# Calculated density, Young's modulus and mean nearest-neighbour distance of crystals that contain ruthenium

Below are the density, Young's modulus and mean nearest-neighbour distance of 11 crystals that contain ruthenium. None of these numbers comes from experiment. They were all calculated in SevenNet 0.13.0 at the SevenNet-l3i5 level.

```
crystal              density (g/cm³)  Young's modulus (GPa)  mean nearest-neighbour distance (Å)
NiRuGe4 (R-3m)                  7.69                  22.00                               2.4726
Ni7PdPtRu3 (Pmmm)              11.23                 204.55                               2.5385
Al6NiRh3IrRu (Fmmm)             8.51                 154.55                               2.5762
Al2RhRu (Pm)                    7.94                 192.49                               2.5758
FeRuBi2O6 (R3)                  8.72                 100.35                               2.1002
Zn3Ru2 (P4_132)                 9.26                  67.92                               2.5803
NiCuIrRu (P4mm)                13.31                 220.31                               2.5430
CoRu (Pm)                      10.73                 206.67                               2.5080
Ir2RuWO8 (Pmmm)                 9.78                 217.62                               2.0019
Mn3Fe2RuAs3 (Amm2)              8.19                 161.36                               2.4234
CoNiRu2 (Cm)                   10.76                 184.44                               2.5092
```

Start with the extremes. NiCuIrRu has the highest Young's modulus in the table, at 220.31 GPa. NiRuGe4 has the lowest, at 22.00 GPa. A rough rule holds in this set. A higher density tends to come with a higher Young's modulus. Treat it as a tendency only.

Not every pair follows the trend. For Zn3Ru2 the density is 9.26 g/cm³ and the Young's modulus is 67.92 GPa. For Al2RhRu they are 7.94 g/cm³ and 192.49 GPa. So Zn3Ru2 has the higher density, but its Young's modulus is lower. Another exception is Ni7PdPtRu3 compared with Ir2RuWO8. The density of Ni7PdPtRu3 is higher (11.23 g/cm³ vs. 9.78 g/cm³). Its Young's modulus, however, is lower (204.55 GPa vs. 217.62 GPa).